The band gaps of 11 crystals of space group R-3 were calculated with rSCAN in VASP and are tabulated below. Structural relaxation preceded the calculations and was done with PBEsol. The column for mean atomic mass reflects the formula alone, not the calculations.

| crystal | band gap (eV) | mean atomic mass (u) |
|---|---|---|
| AlRuBi2O6 | 0.000 | 64 |
| Ge | 0.000 | 73 |
| SnPb6Se7 | 0.303 | 137 |
| SnPb6S7 | 0.306 | 113 |
| TiRuBi2O6 | 0.547 | 66 |
| SnPb6Te7 | 0.783 | 161 |
| LiBiO3 | 1.590 | 53 |
| Mg6TeSeO12 | 3.194 | 27 |
| Mg3TeO6 | 3.731 | 30 |
| MgGeO3 | 4.651 | 29 |
| MgSiO3 | 6.911 | 20 |

In the series SnPb6S7 0.306 eV, SnPb6Se7 0.303 eV, SnPb6Te7 0.783 eV, where one element moves down a group of the periodic table, the band gap does not change in one direction throughout. Mean atomic mass and band gap tend to move in opposite directions, a higher mean atomic mass mostly going with a smaller band gap. SnPb6Te7 departs from this: its mean atomic mass is higher than that of AlRuBi2O6 (161 u against 64 u), yet its band gap is larger (0.783 eV against 0.000 eV). The 4 crystals that contain magnesium have a mean band gap of 4.622 eV, the others one of 0.504 eV.